Computed density of states near the Fermi level and Fermi velocity: crystals that contain sodium

We calculated the density of states near the Fermi level and Fermi velocity for 7 crystals that contain sodium and collected the results in the table below. The method was PBE, and the program was SIESTA. We did not calculate the mean atomic mass. It came straight from the formula of each crystal.

\begin{tabular}{lrrrr}
\hline
crystal & structure & DOS within 0.2 eV of the Fermi level (states/eV per atom) & mean Fermi velocity (×10⁵ m/s) & mean atomic mass (u) \\
\hline
NaLiO2 & P4/mmm & 2.14 & 1.1 & 15 \\
NaS & NiAs type & 0.77 & 4.1 & 28 \\
NaS & CsCl type & 0.94 & 4.7 & 28 \\
NaCdO2 & P4/mmm & 1.16 & 1.7 & 42 \\
NaPbO2 & P4/mmm & 0.20 & 6.9 & 66 \\
NaSb & P4/mmm & 0.34 & 11.3 & 72 \\
NaTl & Fd-3m & 0.41 & 6.8 & 114 \\
\hline
\end{tabular}

The highest density of states near the Fermi level in the table belonged to NaLiO2, with 2.14 states/eV per atom, and the lowest to NaPbO2, with 0.20 states/eV per atom. As a rule, a higher Fermi velocity went along with a lower density of states near the Fermi level in this table. The rule was a tendency, and it had exceptions. The trend did not hold for every pair. NaS (CsCl type) had the higher Fermi velocity (4.7 ×10⁵ m/s against 4.1 ×10⁵ m/s), yet its density of states near the Fermi level (0.94 states/eV per atom) was higher than that of NaS (NiAs type) (0.77 states/eV per atom).